In this example we consider 13 crystals that contain selenium. For each of them the Poisson's ratio, Young's modulus, elastic constant C33 and bulk modulus were calculated at the PET-OMat-S+D3(BJ) level using UPET, and the results are collected in the following table.

| crystal | Poisson's ratio | Young's modulus (GPa) | C33 (GPa) | bulk modulus (GPa) |
|---|---|---|---|---|
| InSe (P6_3mc) | 0.2830 | 36 | 37.72 | 28 |
| CsRbMgSe2 (P-4m2) | 0.3314 | 26 | 41.00 | 25 |
| HfSe2 (CdI2 type) | 0.2084 | 70 | 49.68 | 40 |
| Cd5TeSe4 (I-4m2) | 0.3686 | 38 | 57.19 | 48 |
| MoSeS (R3m) | 0.2504 | 90 | 64.20 | 60 |
| Cd2SeS (P-4m2) | 0.3705 | 42 | 64.82 | 54 |
| Zn4TeSe2S (P-42m) | 0.3076 | 70 | 82.63 | 61 |
| SrMgSe2 (R-3m) | 0.2622 | 77 | 93.12 | 54 |
| Zn3CdTe2Se2 (P3m1) | 0.3412 | 48 | 99.36 | 50 |
| Zn3CdTe2SeS (P3m1) | 0.3515 | 45 | 101.62 | 51 |
| Zn4Te3Se (P3m1) | 0.3136 | 57 | 101.65 | 51 |
| MgZn4Se4S (R3m) | 0.3236 | 65 | 113.14 | 61 |
| Li2ZrSeO6 (R3) | 0.2378 | 221 | 247.83 | 140 |

In most cases, a crystal whose bulk modulus is higher also has a Young's modulus that is higher. Not every crystal fits this picture. For Cd2SeS the bulk modulus is 54 GPa, which is higher than the 40 GPa of HfSe2, but for HfSe2 the Young's modulus is 70 GPa, and that of Cd2SeS, 42 GPa, is lower. Among these crystals, the Young's modulus is highest for Li2ZrSeO6 and lowest for CsRbMgSe2, with values of 221 GPa and 26 GPa respectively.